Films that contain indium: mean nearest-neighbour distance and work function

This table holds calculated mean nearest-neighbour distance and work function for 11 films that contain indium. The method was WC, and the program was SIESTA 5.4.2.

| crystal | crystal structure | film | mean nearest-neighbour distance (Å) | work function (eV) |
|---|---|---|---|---|
| InAuSn2(110) | – | 7 Å, In at the surface | 3.0173 | 4.056 |
| InBi(110) | zinc blende | 14.5 Å | 2.9158 | 3.965 |
| CaIn2Cd3Au6(110) | – | 7 Å, In at the surface | 2.9146 | 4.409 |
| GaInBi2(11-20) | R-3m | 6.4 Å | 2.9117 | 3.954 |
| In5Bi3As2(100) | – | 12 Å, As at the surface | 2.8997 | 4.145 |
| InAg5(10-10) | – | 7 Å, In at the surface | 2.8491 | 4.345 |
| InAu3Pd2Sn6(110) | – | 7 Å, Pd at the surface | 2.8487 | 4.287 |
| InPdSn(010) | – | 7 Å, Sn at the surface | 2.8333 | 4.140 |
| In5Bi3P2(100) | – | 12 Å, P at the surface | 2.8282 | 4.143 |
| GaInPd(010) | – | 7 Å, Ga at the surface | 2.6977 | 4.376 |
| ScInN2(110) | P4/mmm | 6.8 Å | 2.2346 | 3.862 |

The work function is largest for CaIn2Cd3Au6(110) and smallest for ScInN2(110). The two values are 4.409 eV and 3.862 eV. In this set, the work function does not follow the mean nearest-neighbour distance. Group 1: the 4 crystals that contain bismuth, mean work function 4.052 eV. Group 2: all others, mean work function 4.211 eV.